Calculated mean nearest-neighbour distance and effective hole mass of crystals that contain aluminium

We calculated the mean nearest-neighbour distance and effective hole mass of 6 crystals that contain aluminium. The method was vdW-DF3-opt2. The calculations ran in Quantum ESPRESSO. The column with the mean atomic mass needs no calculation. The formula determines it. Calculations of this kind do not show whether all of these crystals can be made. Some of them exist only on paper.

```json
[
  {"crystal": "Sc2AlB3N6", "structure": "P31m", "mean atomic mass (u)": 19.4, "mean nearest-neighbour distance (Å)": 1.68, "hole mass (mₑ)": 1.36},
  {"crystal": "ScAlO3", "structure": "R3c", "mean atomic mass (u)": 24.0, "mean nearest-neighbour distance (Å)": 1.92, "hole mass (mₑ)": 1.12},
  {"crystal": "Al3B3SbP2N3", "structure": "P31m", "mean atomic mass (u)": 28.3, "mean nearest-neighbour distance (Å)": 1.80, "hole mass (mₑ)": 0.44},
  {"crystal": "Al4PN3", "structure": "Pm-3m", "mean atomic mass (u)": 22.6, "mean nearest-neighbour distance (Å)": 2.19, "hole mass (mₑ)": 0.43},
  {"crystal": "AlGeTe3", "structure": "P-31m", "mean atomic mass (u)": 96.5, "mean nearest-neighbour distance (Å)": 2.61, "hole mass (mₑ)": 0.31},
  {"crystal": "Zn2AlAgSe4", "structure": "I-42m", "mean atomic mass (u)": 72.7, "mean nearest-neighbour distance (Å)": 2.44, "hole mass (mₑ)": 0.29}
]
```

Compare the effective hole mass with the mean nearest-neighbour distance. Where the effective hole mass is larger, the mean nearest-neighbour distance tends to be smaller. Not every pair follows the trend. For ScAlO3, the effective hole mass is 1.12 mₑ and the mean nearest-neighbour distance is 1.92 Å. For Al3B3SbP2N3, they are 0.44 mₑ and 1.80 Å. So ScAlO3 has the larger effective hole mass but the larger mean nearest-neighbour distance. No crystal in the table has an effective hole mass above that of Sc2AlB3N6, which is 1.36 mₑ. No crystal has one below that of Zn2AlAgSe4, which is 0.29 mₑ.